Computed band gap and density for crystals that contain oxygen

For 9 crystals that contain oxygen, the band gap and density were calculated with PBE using VASP. The results are tabulated below.

```
crystal            band gap (eV)  density (g/cm³)
Sr2IrS2O2 (Imm2)            0.00             5.86
AlFeBi2O6 (R3)              0.93             8.08
WMoO4 (P2/c)                0.00             8.55
CsYHf2O6 (P4/mmm)           2.92             7.93
HfSn3O8 (R-3)               1.73             7.93
BaSnO3 (P6_3/mmc)           2.51             5.92
Cs3BrO (Pm-3m)              0.28             4.02
TaOsP2O8 (I-4)              0.25             7.63
Sc4Zr3O12 (R-3)             3.87             4.59
```

Across the table, the density ranged from 4.02 g/cm³ for Cs3BrO to 8.55 g/cm³ for WMoO4. The band gap and the density showed no evident connection across these crystals.

Compared with measurement, PBE volumes are usually a little larger and PBE densities a little lower.